For this report, the density, mean nearest-neighbour distance and formation energy of 18 crystals of space group C2 were calculated with PET-OMAD-S using UPET, and the results are collected in the following table. While the other values come from the calculations, the mean atomic mass is fixed by the formula of each crystal.

| crystal | density (g/cm³) | mean nearest-neighbour distance (Å) | mean atomic mass (u) | formation energy (eV/atom) |
|---|---|---|---|---|
| Ga2In2SbAs2P | 5.4 | 2.4717 | 83.96 | -0.2093 |
| Sc4Te3Se3 | 5.3 | 2.7187 | 79.95 | -1.3136 |
| In4SeS5 | 5.1 | 2.5675 | 69.86 | -0.5514 |
| YScAl2In2N6 | 6.2 | 2.1332 | 41.79 | -0.9159 |
| CdHgSnSe2S2 | 5.7 | 2.4920 | 93.40 | -0.3625 |
| Ge9Pb | 7.3 | 2.6578 | 86.09 | 0.1827 |
| Hg6TeSe3S2 | 7.9 | 2.5937 | 136.01 | -0.1785 |
| Ta3Nb3PN5 | 11.1 | 2.2034 | 76.88 | -1.0967 |
| Zr2HfCN2 | 9.3 | 2.2663 | 66.83 | -1.6878 |
| Zn4SiGe3As8 | 5.2 | 2.3948 | 69.18 | -0.1033 |
| Zn2Sn2SbP3 | 5.0 | 2.4313 | 72.86 | -0.1174 |
| NaLi3H8N4 | 1.3 | 1.3104 | 6.74 | -0.5192 |
| Cd2TeSe | 5.8 | 2.6856 | 107.85 | -0.4606 |
| Li2In4Bi2SeS3 | 5.4 | 2.5409 | 88.86 | -0.5138 |
| AlIn4SbAs2P2 | 5.1 | 2.5124 | 81.98 | -0.2140 |
| In2B2SbAs2P | 5.7 | 2.1955 | 69.23 | 0.0556 |
| Si6GeSn4C | 4.5 | 2.3243 | 60.67 | 0.2504 |
| Ta3NbP4 | 10.2 | 2.5111 | 94.96 | -1.0488 |

The mean nearest-neighbour distance and the mean atomic mass appear to be linked, since a larger mean nearest-neighbour distance generally comes with a higher mean atomic mass in this set. An example that breaks the trend is Sc4Te3Se3, whose mean nearest-neighbour distance of 2.7187 Å is larger than the 2.5111 Å of Ta3NbP4, but whose mean atomic mass of 79.95 u is lower than the 94.96 u of Ta3NbP4.

The mean nearest-neighbour distance ranges from 1.3104 Å for NaLi3H8N4, which has the smallest mean nearest-neighbour distance, up to 2.7187 Å for Sc4Te3Se3, which has the largest mean nearest-neighbour distance. Although the mean nearest-neighbour distance of In4SeS5 (2.5675 Å) is almost equal to that of Hg6TeSe3S2 (2.5937 Å), the two crystals differ clearly in mean atomic mass, with 69.86 u and 136.01 u.